This entry records change in volume per atom and distance to the site's neighbours of 11 point defects in crystals that contain molybdenum. The values were calculated with PET-OMat-S+D3(BJ), using UPET.

| crystal | crystal structure | defect | change in volume (%) | mean distance to neighbours (Å) |
|---|---|---|---|---|
| W2Mo2TeS7 | P3m1 | N-doped, cell of 36 atoms | −0.79 | 2.0352 |
| WMoSe4 | P-3m1 | P-doped, cell of 36 atoms | −0.64 | 2.4430 |
| W3MoS8 | Pmm2 | 6.25% P | −0.35 | 2.4447 |
| WMo3Se3S5 | Cm | Re-doped, cell of 24 atoms | −0.22 | 2.4522 |
| W3MoSe6S2 | P3m1 | As-doped, cell of 36 atoms | 0.18 | 2.5524 |
| Mo4Se5S3 | Pm | 20% As | −1.52 | 2.5696 |
| MoSeS | Cm | 25% Br | 2.42 | 2.6332 |
| MoSnS4 | P-6m2 | Bi-doped, cell of 24 atoms | 0.90 | 2.6630 |
| WMoTe2S2 | P3m1 | 8.33% Br | 1.19 | 2.6799 |
| WMoSe2S2 | P3m1 | Te-doped, cell of 48 atoms | 0.83 | 2.7020 |
| Mo2TeSe2S | P-3m1 | Sb-doped, cell of 36 atoms | 0.52 | 2.7378 |

At the top of the range in change in volume per atom stood MoSeS with 25% Br with 2.42 %, and at the bottom Mo4Se5S3 with 20% As with −1.52 %. On the whole, a larger change in volume per atom went with a larger distance to the site's neighbours in this table. The comparison of MoSeS with 25% Br with Sb-doped Mo2TeSe2S ran the other way. With 2.42 % against 0.52 %, MoSeS with 25% Br had the larger change in volume per atom, yet its distance to the site's neighbours of 2.6332 Å was smaller than the 2.7378 Å of Sb-doped Mo2TeSe2S. W3MoS8 with 6.25% P and Mo4Se5S3 with 20% As were a further exception: W3MoS8 with 6.25% P had the larger change in volume per atom (−0.35 % against −1.52 %), yet its distance to the site's neighbours was smaller than that of Mo4Se5S3 with 20% As (2.4447 Å against 2.5696 Å).